This table reports calculated band gaps for 11 crystals that contain zinc. The calculations used rVV10 in Quantum ESPRESSO 7.5. The calculations used structures previously relaxed with PBEsol. The mean atomic mass requires no calculation, since it is fixed by the chemical formula.

```
crystal	mean atomic mass (u)	band gap (eV)
MgZn2CdSe4 (P3m1)	72.9	0.8
Zn3Sb2 (Pn-3m)	87.9	0.0
Mg3Zn6Cd3Se8S4 (Cm)	65.1	1.1
Zn3HgTe3S (P3m1)	101.4	0.0
Zn4Te3Se (P-4m2)	90.4	1.0
KZnBi (P4/nmm)	104.5	0.0
Zn2PI (R3m)	72.2	0.8
LiZnPS4 (I-4)	33.1	2.6
MgZnPI (Pm)	61.9	0.7
ZnCdTe2 (R3m)	108.2	0.6
ZnHgSeS (P3m1)	94.3	0.0
```

Across the table, mean atomic mass and band gap tend to run in opposite directions: crystals with a higher mean atomic mass mostly have a smaller band gap. The tendency does not hold for Zn4Te3Se relative to MgZnPI: with 90.4 u against 61.9 u, Zn4Te3Se has the higher mean atomic mass, but its band gap of 1.0 eV is larger than that of MgZnPI, 0.7 eV. A mean band gap of 1.4 eV is found for the 3 crystals that contain phosphorus, against 0.4 eV for the rest.